Ionisation energy and electron affinity, calculated with HSE06@PBE in GPAW, for 19 sheets that contain selenium. Values are below. Relaxation was done separately, with PBE+D3(BJ).

```
crystal                            form  ionisation energy (eV)  electron affinity (eV)
SnSe2                          3 layers                     6.3                   5.098
InBiSe3                        2 layers                     5.9                   5.008
Bi4Se5S                        2 layers                     5.8                   4.929
ZrHfSe3S                       2 layers                     6.1                   4.827
Hf3Se2S4                       2 layers                     6.3                   4.755
HfSe2                          4 layers                     5.9                   4.732
InSe      turned 180°, Se over a hollow                     6.0                   4.397
PtSe2              parallel, Se over Pt                     5.4                   4.363
Sb2Se3                     single layer                     5.5                   4.119
AlAuSe2                        2 layers                     5.2                   4.011
Ga2TeSe                        4 layers                     5.0                   3.757
GaSe                           3 layers                     5.7                   3.702
WMoSe4                         4 layers                     5.0                   3.656
MoSe2           turned 180°, Se over Se                     5.4                   3.536
MoTeSe                     single layer                     5.1                   3.347
WSeS                       single layer                     5.5                   3.298
W2Se3S                     single layer                     5.3                   3.164
WSe2                       single layer                     5.3                   3.100
WTeSe                      single layer                     4.9                   3.095
```

Crystals with a larger electron affinity mostly have a higher ionisation energy too. Not without exceptions. Compare AlAuSe2 and WSeS. AlAuSe2 has the larger electron affinity, 4.011 eV against 3.298 eV. But its ionisation energy is lower, 5.2 eV against 5.5 eV.